The maximum atomic spin moment and formation energy reported here for 7 crystals of four elements are calculated values. I obtained them with optPBE-vdW, as implemented in VASP 6.6.1, and list them in the table.

| crystal | max. spin moment of an atom (μB) | formation energy (eV/atom) |
|---|---|---|
| CaLa2MnO6 (R-3) | 2.7 | -3.1406 |
| La2MnZnO6 (R-3) | 2.7 | -2.8366 |
| La2MnNiO6 (R-3) | 2.9 | -2.7249 |
| La2MnCdO6 (R-3) | 2.7 | -2.7181 |
| CrCoCuS4 (P222) | 1.5 | -0.5385 |
| CaCoNiGe2 (I-4m2) | 0.7 | -0.5036 |
| CaCoNiSn2 (I-4m2) | 0.9 | -0.2730 |

On the whole, the formation energy falls as the maximum atomic spin moment rises: where the maximum atomic spin moment is larger, the formation energy is mostly lower. The trend breaks down for La2MnNiO6 relative to CaLa2MnO6. Its maximum atomic spin moment is larger, at 2.9 μB against 2.7 μB, but its formation energy is higher, at -2.7249 eV/atom against -3.1406 eV/atom. The calculated formation energy is lowest for CaLa2MnO6, with -3.1406 eV/atom, and highest for CaCoNiSn2, with -0.2730 eV/atom. Averaged over the 4 crystals that contain lanthanum, the formation energy is -2.8550 eV/atom. For the other crystals the mean is -0.4384 eV/atom.